**Calculated elastic constant C11, transverse speed of sound and volume per atom of crystals of space group P6/mmm**

In the table below, 14 crystals of space group P6/mmm are listed together with their elastic constant C11, transverse speed of sound and volume per atom, which were calculated with PET-MAD-S 1.6 using UPET.

| crystal | C11 (GPa) | transverse speed of sound (km/s) | volume per atom (Å³) |
|---|---|---|---|
| Li2La | 29.7 | 1.7 | 26.538 |
| Ti | 178.3 | 3.5 | 17.124 |
| NbB2 | 430.4 | 4.9 | 9.322 |
| MoO3 | 339.4 | 5.1 | 14.894 |
| TaB2 | 501.6 | 4.0 | 9.123 |
| NbAl2 | 222.3 | 3.8 | 16.064 |
| WS2O | 199.8 | 3.7 | 22.302 |
| SrGa2 | 111.1 | 2.6 | 25.370 |
| LaRu3B2 | 311.3 | 3.0 | 13.649 |
| WS3 | 167.4 | 3.0 | 27.090 |
| ThRu3B2 | 403.4 | 3.2 | 13.523 |
| VB2 | 622.0 | 6.8 | 7.719 |
| CaZn3Cu2 | 110.8 | 2.4 | 15.999 |
| WSe3 | 138.0 | 2.1 | 31.193 |

A higher elastic constant C11 tends to go with a higher transverse speed of sound in this table. This does not hold for ThRu3B2 and NbAl2. The elastic constant C11 of ThRu3B2 is higher (403.4 GPa against 222.3 GPa), but its transverse speed of sound is lower (3.2 km/s against 3.8 km/s). The highest transverse speed of sound in the table is found for VB2 (6.8 km/s), the lowest for Li2La (1.7 km/s).